For 10 crystals that contain tungsten I computed the band gaps with PBE. The calculations were carried out in CP2K, and the table summarizes the results. Before these calculations, I had relaxed all structures with PBE+D3(BJ). The mean atomic mass column requires no calculation, as it is determined by the formula of each crystal.

| crystal | structure | mean atomic mass (u) | band gap (eV) |
|---|---|---|---|
| W2MoS6 | Cm | 72.89 | 0.861 |
| WMo3Se4S4 | P3m1 | 76.32 | 0.445 |
| VW2Se2S4 | Cm | 78.31 | 0.000 |
| WSnTeS3 | P3m1 | 87.72 | 0.000 |
| W4Se3S5 | P3m1 | 94.38 | 0.631 |
| W2TeS3 | Imm2 | 98.58 | 0.287 |
| WSe2 | P6_3/mmc | 113.93 | 0.869 |
| ReWTe2S2 | P-6m2 | 114.89 | 0.000 |
| TaWTeSe3 | Imm2 | 121.55 | 0.000 |
| WTeSe | P6_3mc | 130.14 | 0.675 |

With band gaps of 0.861 eV and 0.869 eV, W2MoS6 and WSe2 are almost alike in this respect. Their mean atomic masses, however, are distinctly different: 72.89 u and 113.93 u. Knowing the band gap of a crystal here gives no clear indication of its mean atomic mass. Of the crystals in the table, 5 contain tellurium. Their band gap averages 0.192 eV, against 0.561 eV for all others.